### Effective hole mass, shear modulus, transverse speed of sound and volume per atom for a set of crystals that contain cadmium

The effective hole mass, shear modulus, transverse speed of sound and volume per atom shown below were computed for 15 crystals that contain cadmium using PBEsol in VASP.

```
crystal,hole mass (mₑ),shear modulus (GPa),transverse speed of sound (km/s),volume per atom (Å³)
HfTiCd2O6 (R3),1.901,75.12,3.13,11.9
Zn2CdBr4F2 (I4/mmm),0.894,15.28,1.83,24.4
CdSn2Cl6 (P-31m),0.684,9.14,1.56,27.5
CaZn2CdO4 (Amm2),0.587,18.07,1.93,14.8
Be3CdSe3S (R3m),0.463,35.69,2.81,18.8
Be3CdSeS3 (R3m),0.455,40.56,3.26,17.1
MgCdSeS (Cm),0.425,15.67,1.97,25.4
Al2CdSe4 (I-4),0.394,20.12,2.11,25.3
NaInCd2Se4 (I-42m),0.286,10.80,1.50,29.2
GaInCdSe4 (P222),0.253,17.28,1.79,26.9
Cd3SeS2 (Imm2),0.222,16.78,1.81,25.9
BeCd2Te2Se (P3m1),0.184,12.12,1.48,28.3
Cd6Te5S (P31m),0.175,14.03,1.56,32.5
ZnCd3Se4 (Cm),0.174,16.96,1.74,26.7
Cd4TeSe3 (Cm),0.137,14.21,1.58,29.7
```

Crystals with a higher transverse speed of sound tend to have a higher shear modulus as well. Not every pair follows this pattern. Although Zn2CdBr4F2 has a higher transverse speed of sound than ZnCd3Se4, 1.83 km/s versus 1.74 km/s, its shear modulus of 15.28 GPa is lower than that of ZnCd3Se4, which is 16.96 GPa. Among these crystals, Be3CdSeS3 has the highest transverse speed of sound, at 3.26 km/s, while BeCd2Te2Se has the lowest, at 1.48 km/s. The mean transverse speed of sound is 2.52 km/s among the 3 crystals that contain beryllium and 1.88 km/s among the remaining ones.